## Crystals of space group C2 that contain selenium: band gap and mean nearest-neighbour distance

For each of 15 crystals of space group C2 that contain selenium, the table shows the band gap and mean nearest-neighbour distance. These figures were computed with PBEsol, using the unnamed code.

| crystal | band gap (eV) | mean nearest-neighbour distance (Å) |
|---|---|---|
| TiZnCu2Se2S2 | 0.53 | 2.300 |
| Mg3ZnSe2S2 | 2.49 | 2.409 |
| In2Ag2TeSe3 | 0.00 | 2.626 |
| GaAg2BTe2Se2 | 0.76 | 2.316 |
| GaPSe2S2 | 1.52 | 2.154 |
| AlPSe2S2 | 1.47 | 2.152 |
| AlAgSiTe2Se2 | 1.45 | 2.438 |
| Cd3Te2Se | 0.00 | 2.749 |
| MgZn3Te2Se2 | 1.38 | 2.511 |
| InPSe2S2 | 1.62 | 2.186 |
| Mg2Cd2Te3Se | 1.37 | 2.678 |
| In2CuAgTe2Se2 | 0.00 | 2.528 |
| GeSn3Se8 | 1.11 | 2.474 |
| Te11Se | 0.00 | 2.840 |
| Li2In4Bi2Se3S | 0.00 | 2.581 |

At one end of the mean nearest-neighbour distance column stands Te11Se with 2.840 Å. At the other end stands AlPSe2S2 with 2.152 Å. In most pairs of crystals, the one with the larger mean nearest-neighbour distance has the smaller band gap. MgZn3Te2Se2 and TiZnCu2Se2S2 go against this. Although MgZn3Te2Se2 has the larger mean nearest-neighbour distance of the two (2.511 Å and 2.300 Å), its band gap of 1.38 eV is larger than the 0.53 eV of TiZnCu2Se2S2. Mg3ZnSe2S2 and AlPSe2S2 form a further exception. For Mg3ZnSe2S2 the mean nearest-neighbour distance is 2.409 Å and for AlPSe2S2 it is 2.152 Å, so Mg3ZnSe2S2 has the larger mean nearest-neighbour distance. Even so, the band gap of Mg3ZnSe2S2, 2.49 eV, is larger than that of AlPSe2S2, 1.47 eV. The mean nearest-neighbour distance of MgZn3Te2Se2 is 2.511 Å, close to the 2.528 Å of In2CuAgTe2Se2. The band gap, however, is 1.38 eV for MgZn3Te2Se2 and 0.00 eV for In2CuAgTe2Se2. One element is exchanged down its group, and the mean nearest-neighbour distance goes up with each exchange: AlPSe2S2 2.152 Å, GaPSe2S2 2.154 Å, InPSe2S2 2.186 Å.